Computed melting point and elastic constant C11 of crystals of space group I-42d

Let's look at 9 crystals of space group I-42d. We use VASP with PBEsol to calculate their melting point and elastic constant C11, and the table sums them up. Melting points come from a machine-learned potential, with a correction to PBEsol.

| crystal | melting point (K) | C11 (GPa) |
|---|---|---|
| ZnSnAs2 | 758 | 88.43 |
| GaCuSe2 | 1093 | 96.44 |
| ZnGeAs2 | 862 | 104.74 |
| GaAgTe2 | 789 | 65.69 |
| GaCuTe2 | 857 | 79.16 |
| ZnSiP2 | 1347 | 144.30 |
| CdGeP2 | 800 | 109.44 |
| CdSiAs2 | 890 | 100.42 |
| GaCuS2 | 1324 | 118.49 |

The elastic constant C11 runs from 65.69 GPa for GaAgTe2 up to 144.30 GPa for ZnSiP2. If we compare any two crystals, the one with the higher melting point most often has the higher elastic constant C11 as well. Take GaCuSe2 and CdGeP2. The melting point of GaCuSe2 is higher, 1093 K against 800 K, but its elastic constant C11, 96.44 GPa, is lower than that of CdGeP2, 109.44 GPa. In the series GaCuS2 118.49 GPa, GaCuSe2 96.44 GPa, GaCuTe2 79.16 GPa, one element moves down its group, and the elastic constant C11 drops at every step. Group the 4 crystals that contain gallium together, and their mean elastic constant C11 comes to 89.94 GPa. The rest come to 109.47 GPa. Compare GaAgTe2 and CdGeP2. Their melting point is nearly equal (789 K and 800 K), while their elastic constant C11 is clearly apart (65.69 GPa and 109.44 GPa).